## Magnesium vacancies compared by outward shift of the neighbours, maximum shift of a host atom and defect formation energy

Listed below are 13 magnesium vacancies together with their outward shift of the neighbours, maximum shift of a host atom and defect formation energy, as calculated in SevenNet at the SevenNet-0 level.

| crystal | crystal structure | defect | mean outward shift of neighbours (Å) | max. shift of a host atom (Å) | defect formation energy (eV) |
|---|---|---|---|---|---|
| MgSiO3 | C2/m | Mg vacancy, cell of 29 atoms | 0.015 | 0.222 | 7.3 |
| MgMnTe2 | P3m1 | Mg vacancy (site 1 of 3), cell of 35 atoms | −0.171 | 0.222 | 2.1 |
| MgSiN2 | P3m1 | Mg vacancy, cell of 35 atoms | 0.013 | 0.124 | 5.2 |
| Mg3Al2O6 | R3m | Mg vacancy (site 2 of 3), cell of 43 atoms | 0.241 | 0.262 | 7.6 |
| MgAlB4 | Immm | Mg vacancy, cell of 23 atoms | −0.027 | 0.081 | 1.0 |
| MgZnO2 | Cmmm | Mg vacancy, cell of 31 atoms | 0.306 | 0.437 | 7.6 |
| MgTe | wurtzite | Mg vacancy, cell of 35 atoms | −0.195 | 0.218 | 0.4 |
| MgS | P3m1 | Mg vacancy (site 6 of 8), cell of 63 atoms | 0.174 | 0.188 | 5.2 |
| Mg2SiGeO6 | Cm | Mg vacancy (6-fold site), cell of 29 atoms | −0.004 | 0.279 | 7.7 |
| Mg2Hf3O8 | P6_3mc | Mg vacancy (4-fold site), cell of 25 atoms | 0.213 | 0.234 | 7.4 |
| CaLi4MgSi2 | R3m | Mg vacancy, cell of 31 atoms | −0.109 | 1.367 | 0.3 |
| MgMnS2 | Cm | Mg vacancy, cell of 31 atoms | 0.099 | 1.017 | 2.4 |
| MgRuN2 | R3m | Mg vacancy, cell of 27 atoms | −0.100 | 0.411 | 2.2 |

There is a tendency, rather than a strict rule, for a larger outward shift of the neighbours to accompany a higher defect formation energy. The trend does not hold for the Mg vacancy in MgS and the Mg vacancy in Mg2SiGeO6. Although the outward shift of the neighbours of the Mg vacancy in MgS is larger (0.174 Å against −0.004 Å), its defect formation energy of 5.2 eV is lower than the 7.7 eV of the Mg vacancy in Mg2SiGeO6. The 5 crystals that contain oxygen have a mean outward shift of the neighbours of 0.154 Å, the others a mean of −0.040 Å. The outward shift of the neighbours ranges from −0.195 Å for the Mg vacancy in MgTe up to 0.306 Å for the Mg vacancy in MgZnO2. For the defects, which are neutral, the energies are quoted relative to exchanging atoms with the pure elements.